**Computed gap between filled and empty levels and change in volume per atom for point defects in crystals that contain lutetium**

For 11 point defects in crystals that contain lutetium, the gap between filled and empty levels and change in volume per atom were calculated with r2SCAN, using VASP 6.6.1, and are collected in the table.

| crystal | crystal structure | defect | gap between filled and empty levels (eV) | change in volume (%) |
|---|---|---|---|---|
| LuAl3O6 | R3 | In-doped, cell of 40 atoms | 5.20 | −0.2 |
| LuVO4 | I4_1/a | La-doped, cell of 24 atoms | 3.01 | 4.3 |
| Lu6WO12 | R-3 | 4.17% S | 2.50 | 2.9 |
| LuScB2S6 | R-3 | Y-doped, cell of 40 atoms | 2.00 | 0.7 |
| Lu4S5O | C2 | 20% As | 0.41 | 2.7 |
| Lu3GaO6 | R-3 | Pb-doped, cell of 40 atoms | 0.36 | 3.8 |
| LuYN2 | P-3m1 | 16.7% S | 0.00 | 6.6 |
| NaLuS2 | R-3m | Bi-doped, cell of 28 atoms | 0.00 | 3.7 |
| LuTlSe2 | R-3m | 12.5% P | 0.00 | −2.3 |
| RbLuO2 | R-3m | 14.3% Hf | 0.00 | −1.1 |
| LuAlO3 | R3c | 12.5% Cd | 0.00 | 6.3 |

Of the listed crystals, LuYN2 with 16.7% S has the largest change in volume per atom, at 6.6 %, and LuTlSe2 with 12.5% P the smallest, at −2.3 %. No clear relation between the change in volume per atom and the gap between filled and empty levels is seen in this table.